The table below lists the density of states near the Fermi level and Fermi velocity of 12 crystals of three elements, all calculated with revPBE in Quantum ESPRESSO. A relaxation with PBE preceded these calculations and provided the crystal structures.

| crystal | structure | DOS within 0.2 eV of the Fermi level (states/eV per atom) | mean Fermi velocity (×10⁵ m/s) |
|---|---|---|---|
| NbCrC2 | R-3m | 0.516 | 3.75 |
| VFe2Sn | Heusler | 1.061 | 1.50 |
| ZrMoN2 | P-6m2 | 0.430 | 4.45 |
| ZrWN2 | P-6m2 | 0.392 | 6.17 |
| ZrTaN2 | P-6m2 | 0.465 | 6.08 |
| TiNbC2 | R-3m | 0.325 | 6.05 |
| ZrCrN2 | P-6m2 | 0.438 | 4.11 |
| WMoN2 | P-3m1 | 0.451 | 7.23 |
| Co2NiIr | Pmm2 | 1.023 | 2.74 |
| NbWC2 | R-3m | 0.429 | 6.96 |
| VCo2Sn | Heusler | 0.966 | 1.59 |
| VNiF | R3m | 0.972 | 2.59 |

On the whole, the density of states near the Fermi level decreases as the Fermi velocity increases. A case that runs against it is WMoN2, whose Fermi velocity of 7.23 ×10⁵ m/s exceeds the 6.05 ×10⁵ m/s of TiNbC2, while its density of states near the Fermi level of 0.451 states/eV per atom is higher than the value for TiNbC2, 0.325 states/eV per atom. In this set, no crystal has a density of states near the Fermi level above that of VFe2Sn (1.061 states/eV per atom), and none has one below that of TiNbC2 (0.325 states/eV per atom).